Calculations with PBEsol in VASP 6.6.1 give the shear modulus and formation energy of the 6 crystals that contain lead shown in the table. Mean atomic mass is fixed by the formula and needs no calculation.

```
crystal	structure	shear modulus (GPa)	formation energy (eV/atom)	mean atomic mass (u)
NaPbO2	P4/mmm	56.19	-1.227	65.55
SnPb2Se3	P-3m1	30.90	-0.507	128.34
Pb4Te2SeS	Pmmm	28.42	-0.401	149.38
Hg3PbS4	Pm-3m	25.99	-0.163	117.15
Au3Pb	Cu3Au type	5.56	0.082	199.53
AlPb3	Cu3Au type	9.05	0.162	162.15
```

Formation energy and shear modulus tend to move in opposite directions, a higher formation energy mostly going with a lower shear modulus. Although the formation energy of AlPb3 is higher than that of Au3Pb (0.162 eV/atom against 0.082 eV/atom), its shear modulus is higher (9.05 GPa against 5.56 GPa). Of the crystals listed, AlPb3 has the highest formation energy (0.162 eV/atom) and NaPbO2 the lowest formation energy (-1.227 eV/atom).